For each of 11 films with (010) faces, the following table gives the surface energy and mean nearest-neighbour distance as calculated with SevenNet-l3i5 in SevenNet.

| crystal | crystal structure | film | surface energy (J/m²) | mean nearest-neighbour distance (Å) |
|---|---|---|---|---|
| SiO2(010) | Pna2_1 | 7.1 Å | 1.9 | 1.59 |
| Au2O3(010) | Fdd2 | 13.0 Å | 0.8 | 2.00 |
| TaNbC2(010) | C2/m | 4.7 Å | 2.9 | 2.18 |
| AlGa2InP4(010) | Cm | 5.9 Å | 0.7 | 2.37 |
| Zn5TeSe3S(010) | Imm2 | 8.0 Å | 0.3 | 2.42 |
| FeSb2(010) | Pnnm | 6.4 Å | 0.8 | 2.56 |
| Ge5Te3SeS(010) | Cm | 8.2 Å | 0.2 | 2.59 |
| TiSi(010) | Cmmm | 8.2 Å | 1.2 | 2.64 |
| PtRu2(010) | Immm | 9.6 Å | 2.7 | 2.67 |
| YGe(010) | Cmcm | 10.8 Å | 0.7 | 2.82 |
| ZrTa(010) | Cmmm | 11.9 Å | 1.1 | 2.86 |

Within this set, the mean nearest-neighbour distance does not follow the surface energy in any obvious way. With 2.86 Å, ZrTa(010) shows the largest mean nearest-neighbour distance in the table, while the smallest mean nearest-neighbour distance, 1.59 Å, belongs to SiO2(010).